Calculated band gaps for crystals of three elements

Using VASP 6.6.1 with r2SCANh, we calculated the band gaps for 15 crystals of three elements. The table shows what came out. The crystal structures had been relaxed with PBEsol before these calculations. Note for the mean atomic mass: it comes from the formula alone, not from the calculations.

```
crystal	structure	band gap (eV)	mean atomic mass (u)
AlB3N4	P3m1	4.9	14
TiSi3O8	Cmmm	3.2	22
MgTiO3	R-3	5.0	24
CaCrO4	I4_1/amd	3.2	26
NaAsF6	Fm-3m	7.0	26
LiNbO3	P2_1/c	4.7	30
CuScO2	R-3m	3.3	35
Ca3AsP	Pm-3m	1.1	45
HfTiO4	P-4m2	3.7	48
CsLiS	P6_3/mmc	3.5	57
Al4Sb3As	P-43m	1.6	69
PbTeO3	P2_1/m	3.2	77
Zn2TeSe	P-4m2	2.1	84
TiPtSi	half-Heusler	1.7	90
Cs2SnI6	Fm-3m	0.8	127
```

The mean atomic mass and the band gap mostly move in opposite directions here. Not every pair fits. LiNbO3 has a mean atomic mass of 30 u and TiSi3O8 one of 22 u, so the mean atomic mass of LiNbO3 is higher, but the band gap of LiNbO3 is larger: 4.7 eV, compared with 3.2 eV for TiSi3O8. The largest band gap belongs to NaAsF6 (7.0 eV). The smallest band gap belongs to Cs2SnI6 (0.8 eV).